### Values of formation energy and band gap across crystals of four elements

We ran r2SCAN+D3(BJ) calculations in the unnamed plane-wave code on 12 crystals of four elements and collected their formation energy and band gap in the table below. The mean atomic mass column is taken from the formula, not from any of the runs.

```json
[
  {"crystal": "BeHg4Te4Se", "structure": "R3m", "formation energy (eV/atom)": -0.180, "band gap (eV)": 0.0, "mean atomic mass (u)": 140.07},
  {"crystal": "Bi5SbTe7Se2", "structure": "P3m1", "formation energy (eV/atom)": -0.281, "band gap (eV)": 0.2, "mean atomic mass (u)": 147.85},
  {"crystal": "Bi3SbSe4S2", "structure": "Pm", "formation energy (eV/atom)": -0.426, "band gap (eV)": 0.5, "mean atomic mass (u)": 112.87},
  {"crystal": "Mo2TeSe2S", "structure": "P3m1", "formation energy (eV/atom)": -0.680, "band gap (eV)": 0.0, "mean atomic mass (u)": 84.92},
  {"crystal": "NbSnSe2S2", "structure": "P3m1", "formation energy (eV/atom)": -0.762, "band gap (eV)": 0.0, "mean atomic mass (u)": 72.28},
  {"crystal": "LiGa2AgSe4", "structure": "I-4", "formation energy (eV/atom)": -0.792, "band gap (eV)": 1.9, "mean atomic mass (u)": 71.27},
  {"crystal": "TaWMo2S8", "structure": "Imm2", "formation energy (eV/atom)": -1.095, "band gap (eV)": 0.0, "mean atomic mass (u)": 67.76},
  {"crystal": "Al2In2S5O", "structure": "C2", "formation energy (eV/atom)": -1.206, "band gap (eV)": 1.3, "mean atomic mass (u)": 45.99},
  {"crystal": "MgZnCdO3", "structure": "Cm", "formation energy (eV/atom)": -1.872, "band gap (eV)": 1.1, "mean atomic mass (u)": 41.68},
  {"crystal": "SrZnSO", "structure": "Cmcm", "formation energy (eV/atom)": -2.096, "band gap (eV)": 2.9, "mean atomic mass (u)": 50.26},
  {"crystal": "MgGaInO4", "structure": "R3m", "formation energy (eV/atom)": -2.292, "band gap (eV)": 2.8, "mean atomic mass (u)": 38.98},
  {"crystal": "Na2La2Ti3O10", "structure": "I4/mmm", "formation energy (eV/atom)": -3.333, "band gap (eV)": 2.6, "mean atomic mass (u)": 36.91}
]
```

There is a rough trend in the table: a higher formation energy mostly comes with a smaller band gap. Take Bi3SbSe4S2 (formation energy -0.426 eV/atom, band gap 0.5 eV) and TaWMo2S8 (formation energy -1.095 eV/atom, band gap 0.0 eV). The first has the higher formation energy, but its band gap is larger, which goes against the trend.

Not every crystal listed here need exist outside the calculation. Calculations of this kind do not show whether they can all be made, and some exist only on paper.